Calculated work function and density of states near the Fermi level of films with (100) faces

The table lists the calculated work function and density of states near the Fermi level of 10 films with (100) faces. All values were obtained with PBE in CP2K 2026.2. The structures used here come from a prior relaxation with PBEsol.

\begin{tabular}{lrrrr}
\hline
crystal & crystal structure & film & work function (eV) & DOS within 0.2 eV of the Fermi level (states/eV per atom) \\
\hline
Nb2C(100) & Pnma & 10.9 Å & 3.33 & 0.693 \\
MgNi2P(100) & Pnma & 6.4 Å & 3.62 & 0.383 \\
CaSb2(100) & Cmcm & 6.8 Å & 3.75 & 0.502 \\
TaW(100) & Cmmm & 14.4 Å & 3.98 & 0.934 \\
TiGa3(100) & – & 8 Å, Ga at the surface & 4.34 & 0.723 \\
Ag3Sn(100) & Pmmn & 4.8 Å & 4.38 & 0.469 \\
TiMoSi2(100) & Pmn2\_1 & 3.9 Å & 4.49 & 0.870 \\
Mn5Fe3Os2B10(100) & – & 7 Å, Os at the surface & 4.74 & 0.427 \\
CuAu(100) & Pmmn & 7.0 Å & 4.82 & 0.300 \\
RhIr3(100) & I4/mmm & 7.6 Å & 5.54 & 1.560 \\
\hline
\end{tabular}

The table shows no clear relation between the work function and the density of states near the Fermi level. Of all entries, RhIr3(100) has the largest work function (5.54 eV) and Nb2C(100) the smallest work function (3.33 eV).